# Mean nearest-neighbour distance and melting point of crystals of space group Cmcm

The mean nearest-neighbour distance and melting point tabulated here were calculated for 7 crystals of space group Cmcm. The calculations used r2SCAN and were run in VASP. Melting points come from a machine-learned potential, with a correction to r2SCAN.

```
crystal  mean nearest-neighbour distance (Å)  melting point (K)
WB                                     2.095            2696.76
ScSi                                   2.600            2113.82
ZrAl                                   2.764            1695.74
CaSi                                   2.765            1595.40
HfPd                                   2.762            1518.87
CaSn                                   3.090            1318.12
CaAg                                   3.016             904.80
```

There is a general tendency for the mean nearest-neighbour distance to be smaller where the melting point is higher, although the pattern is not strict. One departure from the trend involves ZrAl and HfPd. The melting point is 1695.74 K for ZrAl and 1518.87 K for HfPd, whereas the mean nearest-neighbour distance is 2.764 Å and 2.762 Å respectively, so the mean nearest-neighbour distance of ZrAl is larger despite its higher melting point.